Computed product of resistivity and mean free path and density of states near the Fermi level across elemental crystals

So far, 9 elemental crystals have been calculated with PBEsol in FLEUR MaX-R8.1, and their product of resistivity and mean free path and density of states near the Fermi level are listed in the table.

| crystal | resistivity × mean free path (×10⁻¹⁶ Ω m²) | DOS within 0.2 eV of the Fermi level (states/eV per atom) |
|---|---|---|
| Be (hcp) | 18.7 | 0.067 |
| Mo (bcc) | 5.9 | 0.621 |
| Ti (fcc) | 5.3 | 1.633 |
| Hf (hcp) | 13.6 | 0.797 |
| Cd (hcp) | 11.8 | 0.229 |
| Ni (fcc) | 3.9 | 1.649 |
| Ti (hcp) | 11.4 | 1.056 |
| Li (hcp) | 9.7 | 0.488 |
| Zr (fcc) | 5.7 | 1.424 |

Where the density of states near the Fermi level is higher, the product of resistivity and mean free path is usually smaller. Against this trend, Hf has a higher density of states near the Fermi level than Li (0.797 states/eV per atom and 0.488 states/eV per atom), but its product of resistivity and mean free path of 13.6 ×10⁻¹⁶ Ω m² is larger than the 9.7 ×10⁻¹⁶ Ω m² of Li. For density of states near the Fermi level, the range runs from 0.067 states/eV per atom for Be up to 1.649 states/eV per atom for Ni.